**Notes on crystals of three elements: elastic constant C12 and elastic constant C11**

We consider 12 crystals of three elements. Their elastic constant C12 and elastic constant C11 were computed in MACE 0.3.16 at the MACE-MPA-0+D3(BJ) level and are listed below. The mean atomic mass depends only on the formula. It is therefore not an outcome of the calculations.

```
crystal   structure  mean atomic mass (u)  C12 (GPa)  C11 (GPa)
K2PtI4       P4/mmm                   112       3.57       26.4
Sb2Te2S         R3m                   106      32.16       75.6
GaBiO3          R32                    65     137.80      243.4
Sn4SeS7        P3m1                    65      45.83      135.2
Sn5SeS9        P3m1                    64      45.45      134.1
Al2SbAs         R3m                    63      48.04      112.5
InCuO2         R-3m                    53      68.50      151.4
Hf3Si3N8         R3                    52     111.31      284.4
GeSnO3          R32                    48     146.77      206.7
BaTiO3          R3m                    47      74.71      259.2
K4IrO4         I4/m                    46      22.28       63.9
ScGaO3          R-3                    33     158.83      315.1
```

A trend is visible. Crystals with a higher elastic constant C12 mostly show a higher elastic constant C11. GeSnO3 is an exception. Its elastic constant C12 is higher than that of Hf3Si3N8 (146.77 GPa against 111.31 GPa). Yet its elastic constant C11, 206.7 GPa, is lower than that of Hf3Si3N8, 284.4 GPa.